Calculated ionisation energy and minimum direct gap for single layers

Here, 7 single layers are listed with their ionisation energy and minimum direct gap. Each value was computed with PBEsol in GPAW 26.7.0. The crystal structures had been relaxed with LDA before these calculations.

```
crystal  ionisation energy (eV)  minimum direct gap (eV)
In2Se3                      5.3                      1.4
Bi2Se3                      5.4                      1.2
PbTe                        4.4                      1.1
As2Se3                      4.9                      0.9
Sb2Se3                      5.0                      0.8
GeTe                        4.1                      0.8
SnTe                        3.9                      0.5
```

In most cases, a larger minimum direct gap goes with a higher ionisation energy. One exception can be seen when PbTe is compared with Sb2Se3. PbTe has the larger minimum direct gap, 1.1 eV against 0.8 eV. But its ionisation energy is lower, 4.4 eV against 5.0 eV.

The table spans values of the minimum direct gap from 0.5 eV to 1.4 eV. The top value is found for In2Se3. The bottom value is found for SnTe. Of the crystals in the table, 4 contain selenium. Their mean minimum direct gap is 1.1 eV. The mean minimum direct gap of all others is 0.8 eV.